The table below lists the volume per atom and band gap of 15 crystals of space group R32 that contain oxygen. All values were calculated with PBE in SIESTA.

```
crystal      volume per atom (Å³)  band gap (eV)
LaSn2PbO6                  15.088            0.0
LaAl2BiO6                  11.192            2.6
LiTa2CuO6                  11.138            0.9
LaLuAl2O6                  10.737            4.8
Ca2SiCO6                   13.479            3.8
KLiTa2O6                   12.396            2.4
Sc4Se3O3                   17.497            0.6
YAlO3                      11.708            4.0
SrSc2SnO6                  13.268            1.2
Ba2Au3Bi3O8                17.580            0.0
HfZnO3                     12.002            3.3
Zr3O                       18.148            0.0
CdPbO3                     14.844            0.0
SrLaSn2O6                  14.935            0.0
Sc4S3O3                    16.099            1.4
```

In general, the band gap falls as the volume per atom rises, though not in every case. Ca2SiCO6 and LiTa2CuO6 run against this tendency. Ca2SiCO6 has the larger volume per atom (13.479 Å³ against 11.138 Å³), yet its band gap is larger (3.8 eV against 0.9 eV). Ca2SiCO6 and SrSc2SnO6 have nearly the same volume per atom, at 13.479 Å³ and 13.268 Å³. Their band gaps, however, differ clearly: 3.8 eV and 1.2 eV. Averaged over the 3 crystals that contain aluminium, the band gap is 3.8 eV. The remaining crystals average 1.1 eV.

The calculations leave open whether all of these crystals can be made. Some exist only on paper.